For 16 crystals that contain tin, the table gives the density and formation energy as obtained from PBEsol calculations carried out with VASP.

```
crystal	density (g/cm³)	formation energy (eV/atom)
CsRbSnI4Br2 (I-4m2)	4.6	-1.187
Si12GeSnC10 (Amm2)	3.8	0.007
Hf4TlSn2 (Cmmm)	12.8	-0.066
K2SnO3 (Pnma)	3.9	-1.692
Si4GeSnC2 (I-4)	4.3	0.221
Cu3Pd3Sn2 (P-6m2)	10.4	-0.294
HfSnO4 (P2_1/c)	8.1	-2.675
Cu2SnPbTe4 (I-4)	6.3	-0.051
Si3Ge5Sn2 (Imm2)	4.8	0.046
Sn2SN2 (P6_3/mmc)	6.6	0.097
PtSi5SnC5 (P3m1)	5.8	0.008
CaSnO3 (I4/mcm)	5.5	-2.307
GeSn7 (Cm)	5.6	0.036
Cu3Ag9Sn4 (Pm)	9.9	-0.011
Si3Sn3C2 (P3m1)	5.5	0.224
CaSnO2 (Pmma)	5.2	-2.083
```

Of the crystals listed, Si3Sn3C2 has the highest formation energy, 0.224 eV/atom, and HfSnO4 the lowest, -2.675 eV/atom. For these crystals, the density and the formation energy appear to be unrelated. If we separate the 4 crystals that contain oxygen from the others, their mean formation energy is -2.189 eV/atom against -0.081 eV/atom.

Whether each of these crystals can be made is a question these calculations do not answer, and some of them exist only on paper.